Computed shear modulus and extinction coefficient at 193 nm for a set of crystals of space group Pm-3m

The table below lists the shear modulus and extinction coefficient at 193 nm of 6 crystals of space group Pm-3m. All values were calculated with PBEsol in VASP.

```json
[
  {"crystal": "Al8Pt3Ru5", "shear modulus (GPa)": 122, "extinction coefficient at 193 nm": 1.46},
  {"crystal": "Ca3SnO", "shear modulus (GPa)": 50, "extinction coefficient at 193 nm": 1.68},
  {"crystal": "Mg4SeO3", "shear modulus (GPa)": 79, "extinction coefficient at 193 nm": 1.05},
  {"crystal": "ZrV3N4", "shear modulus (GPa)": 173, "extinction coefficient at 193 nm": 1.96},
  {"crystal": "Ca3SiO", "shear modulus (GPa)": 54, "extinction coefficient at 193 nm": 1.56},
  {"crystal": "Al8Pt5Ru3", "shear modulus (GPa)": 48, "extinction coefficient at 193 nm": 1.83}
]
```

Of the crystals in the table, ZrV3N4 has the highest extinction coefficient at 193 nm, 1.96, and Mg4SeO3 has the lowest, 1.05. Knowing the shear modulus of a crystal in this table does not allow a reliable guess at its extinction coefficient at 193 nm.